### Calculated Young's modulus and elastic constant C44 for crystals that contain lead

We calculated the Young's modulus and elastic constant C44 of 9 crystals that contain lead. The method was PBE. The program was VASP. The results are collected in the table below.

```
crystal                    Young's modulus (GPa)  C44 (GPa)
SrGe2PbO6 (P4/mmm)                         264.8        135
SiPbC2 (P6_3mc)                            226.1         77
ZrSnPb2O6 (P4/mmm)                         199.6         70
Ba2ZrPbO6 (P4/mmm)                         190.2         70
Sr2ZrPbO6 (P4/mmm)                         182.3         60
BaNb2PbO6 (Fm-3m)                          165.0         43
CdPb2Te3 (P-3m1)                            42.6         18
LiPbI3 (cubic perovskite)                   13.5          2
ZnPb (CsCl type)                            10.5          3
```

There is a tendency in the table. Crystals with a higher elastic constant C44 generally show a higher Young's modulus. It holds for most crystals, but not necessarily for all. The trend has exceptions, and ZnPb and LiPbI3 are one example. ZnPb has a higher elastic constant C44 than LiPbI3 (3 GPa versus 2 GPa). Still, the Young's modulus of ZnPb is lower (10.5 GPa versus 13.5 GPa). Let us compare averages. The 5 crystals that contain oxygen have a mean Young's modulus of 200.4 GPa. The rest have a mean Young's modulus of 73.2 GPa.